## Density of states near the Fermi level and maximum atomic spin moment of crystals of four elements

Listed here are 13 crystals of four elements with their density of states near the Fermi level and maximum atomic spin moment, as calculated with rSCAN in VASP. Before these calculations I relaxed the crystal structures with a different method, PBE. I did not calculate the mean atomic mass: it follows from the formula alone.

| crystal | structure | DOS within 0.2 eV of the Fermi level (states/eV per atom) | mean atomic mass (u) | max. spin moment of an atom (μB) |
|---|---|---|---|---|
| TiMoCN | P3m1 | 0.344 | 42.46 | 0.6 |
| Ba2TiVO6 | P4/mmm | 0.209 | 46.95 | 1.0 |
| Zr3CoPd2Ge3 | Amm2 | 0.466 | 84.81 | 1.3 |
| RbKCo2F6 | Fm-3m | 1.536 | 35.64 | 2.7 |
| ZnFeNiSn | P4mm | 0.528 | 74.66 | 2.8 |
| LiNd2AgBi4 | P-4m2 | 0.932 | 154.90 | 2.9 |
| CrInCN | P4/mmm | 0.378 | 48.21 | 3.0 |
| Sr2FeNiO6 | P4/mmm | 0.358 | 38.58 | 3.2 |
| MnFeCo3Ni3 | P4mm | 0.689 | 57.96 | 3.6 |
| LaFe2SbO6 | R3 | 0.477 | 46.84 | 3.8 |
| La2VMnO6 | P4/mmm | 0.287 | 47.97 | 3.8 |
| MnFeNi3Pd3 | P4mm | 0.559 | 75.77 | 3.9 |
| TaFePb2O6 | Pmm2 | 0.083 | 74.72 | 4.1 |

In this table the maximum atomic spin moment and the mean atomic mass show no clear relation. Taking only the 6 crystals that contain iron, I get a mean maximum atomic spin moment of 3.6 μB. For the rest the mean is 2.2 μB. I find the largest maximum atomic spin moment for TaFePb2O6 and the smallest for TiMoCN, at 4.1 μB and 0.6 μB respectively. These calculations say nothing about whether each crystal can be made. Some of them exist only on paper.